Table of outward shift of the neighbours, maximum gap near the Fermi level, defect formation energy and maximum shift of a host atom for point defects in crystals that contain nitrogen

Listed are 12 point defects in crystals that contain nitrogen with their outward shift of the neighbours, maximum gap near the Fermi level, defect formation energy and maximum shift of a host atom, each calculated with PBEsol in VASP.

| crystal | crystal structure | defect | mean outward shift of neighbours (Å) | max. gap near the Fermi level (eV) | defect formation energy (eV) | max. shift of a host atom (Å) |
|---|---|---|---|---|---|---|
| Al2GaN3 | P3m1 | Ga-on-Al antisite (site 1 of 2), cell of 24 atoms | 0.044 | 2.9 | 1.749 | 0.047 |
| YAl2GaN4 | P-42m | Ga-on-Al antisite, cell of 32 atoms | 0.055 | 1.7 | 1.647 | 0.057 |
| Zr2SN2 | P6_3/mmc | S vacancy, cell of 29 atoms | -0.010 | 0.4 | 3.708 | 0.058 |
| ScAlGaInN4 | P2/m | Sc-on-In antisite, cell of 32 atoms | -0.040 | 1.9 | -4.602 | 0.066 |
| Si5GeN8 | F-43m | Ge-on-Si antisite (6-fold site), cell of 28 atoms | 0.064 | 2.9 | 2.910 | 0.075 |
| Si2GeN4 | Pm | Ge-on-Si antisite (site 3 of 4), cell of 28 atoms | 0.074 | 3.6 | 2.335 | 0.079 |
| Sc4AlN5 | C2/m | N vacancy (next to 2 Al and 4 Sc), cell of 29 atoms | 0.078 | 0.5 | 3.247 | 0.112 |
| Sc3AlN4 | C2/m | Sc vacancy (site 2 of 3), cell of 47 atoms | 0.112 | 0.6 | 9.219 | 0.141 |
| Al2GaInN4 | I-4 | In-on-Ga antisite, cell of 32 atoms | 0.144 | 2.0 | 1.372 | 0.146 |
| Sc5Al2N7 | C2/m | Sc vacancy (site 2 of 3), cell of 41 atoms | 0.113 | 0.6 | 9.117 | 0.165 |
| GaAl3N4 | Pm-3m | N-on-Al antisite, cell of 32 atoms | 0.056 | 1.1 | 8.755 | 0.224 |
| La2NCl3 | Ibam | Cl-on-N antisite, cell of 24 atoms | 0.450 | 2.8 | 2.235 | 0.620 |

The outward shift of the neighbours and the maximum shift of a host atom tend to increase together across the table. The tendency does not hold for the N vacancy in Sc4AlN5 and the N-on-Al antisite in GaAl3N4: the outward shift of the neighbours of the N vacancy in Sc4AlN5 is larger (0.078 Å against 0.056 Å), but its maximum shift of a host atom, 0.112 Å, is smaller than that of the N-on-Al antisite in GaAl3N4, 0.224 Å. Also contrary to the tendency, the Ga-on-Al antisite in Al2GaN3 has a larger outward shift of the neighbours than the Sc-on-In antisite in ScAlGaInN4, 0.044 Å compared with -0.040 Å, while its maximum shift of a host atom, at 0.047 Å, is smaller than the 0.066 Å found for the Sc-on-In antisite in ScAlGaInN4. Of the crystals listed, the Cl-on-N antisite in La2NCl3 has the largest outward shift of the neighbours, at 0.450 Å, and the Sc-on-In antisite in ScAlGaInN4 the smallest outward shift of the neighbours, at -0.040 Å. The defects are neutral, and their energies refer to atoms exchanged with the pure elements.